We report the minimum direct gap, lattice parameter a and density of 11 crystals with the half-Heusler structure, calculated at the SCAN level with VASP. The mean atomic mass is not a calculated quantity but follows directly from the chemical formula.

```
crystal  minimum direct gap (eV)  a (Å)  mean atomic mass (u)  density (g/cm³)
LiMgAs                     2.374  6.150                    35              3.0
TiNiGe                     1.580  5.593                    60              6.8
LiZnN                      1.023  4.862                    29              5.0
LiMgP                      3.188  5.971                    21              1.9
YPtSb                      0.191  6.535                   135              9.7
ZrPtGe                     2.000  6.124                   120             10.4
HfNiSi                     1.340  5.718                    88              9.4
LiMgN                      3.131  4.947                    15              2.5
LuAuSn                     1.051  6.540                   164             11.6
ScAuSn                     1.563  6.418                   120              9.1
TiNiSn                     1.382  5.875                    75              7.4
```

The lattice parameter a is largest for LuAuSn, at 6.540 Å, and smallest for LiZnN, at 4.862 Å. In broad terms, the lattice parameter a tends to be larger where the mean atomic mass is higher. One exception is TiNiGe relative to LiMgP. The mean atomic mass is 60 u for TiNiGe and 21 u for LiMgP, but the lattice parameter a of TiNiGe, 5.593 Å, is smaller than the 5.971 Å of LiMgP. The series LiMgN 4.947 Å, LiMgP 5.971 Å, LiMgAs 6.150 Å differs only in one element, taken from successive rows of the same group, and shows a steady increase in the lattice parameter a.